### Point defects in crystals that contain tungsten: maximum atomic spin moment and maximum gap near the Fermi level

The table below lists the maximum atomic spin moment and maximum gap near the Fermi level of 6 point defects in crystals that contain tungsten. All values were calculated with HSE06 in the unnamed plane-wave code. The crystal structures used here had been relaxed beforehand with a different method, r2SCAN.

```
crystal   crystal structure                        defect  max. spin moment of an atom (μB)  max. gap near the Fermi level (eV)
WO3                  P6/mmm                      11.1% Cu                               1.2                               0.485
Ba2CaWO6               I4/m     K-doped, cell of 30 atoms                               0.1                               3.968
Sr2MgWO6               I4/m  Mg vacancy, cell of 39 atoms                               0.3                               3.755
ZnWO4                  P2/c    Cl-doped, cell of 24 atoms                               0.4                               2.642
BaWO4                I4_1/a    Cs-doped, cell of 24 atoms                               0.2                               5.585
CaWO4                I4_1/a    Sc-doped, cell of 48 atoms                               0.2                               4.585
```

When the crystals are compared, those with a larger maximum gap near the Fermi level usually show a smaller maximum atomic spin moment, though there may be exceptions. An exception is Cs-doped BaWO4: its maximum gap near the Fermi level is larger than that of K-doped Ba2CaWO6 (5.585 eV against 3.968 eV), yet its maximum atomic spin moment is larger (0.2 μB against 0.1 μB). The maximum atomic spin moment ranges from 0.1 μB for K-doped Ba2CaWO6 up to 1.2 μB for WO3 with 11.1% Cu.